Here we compare 16 crystals with the Heusler structure. For each, the table gives the elastic constant C12 and volume per atom. These were calculated with r2SCAN, using GPAW.

```
crystal  C12 (GPa)  volume per atom (Å³)
LiInAg2         66                17.747
Mg2MnIn         47                20.248
LiGa2Rh        114                13.613
LiNi2Sn        122                13.153
NbAlRu2        152                14.617
CsNa2Bi          8                34.583
Ca2LiGa         20                26.287
Cs2BrCl          9                38.076
LiAg2Sn         66                18.192
LiRu2W         171                13.603
Cs2IBr           7                45.123
LiCrRu2        173                12.198
LiZn2Rh        106                13.341
Ca2LiIn         21                28.712
LiAl2Rh        110                13.570
MnGaCo2        157                11.531
```

Crystals with a larger volume per atom mostly have a lower elastic constant C12. This is a tendency, not a strict rule. Compare NbAlRu2 with LiZn2Rh. The volume per atom of NbAlRu2 is larger, 14.617 Å³ against 13.341 Å³. But the elastic constant C12 of NbAlRu2 is higher, 152 GPa against 106 GPa. We see the same break with LiRu2W and LiNi2Sn. For LiRu2W, the volume per atom is 13.603 Å³. For LiNi2Sn, it is 13.153 Å³. So LiRu2W has the larger volume per atom of the two. Still, its elastic constant C12 is higher: 171 GPa for LiRu2W and 122 GPa for LiNi2Sn. Consider the 3 crystals that contain caesium. Their volume per atom averages 39.261 Å³. For all other crystals, the average is 16.678 Å³.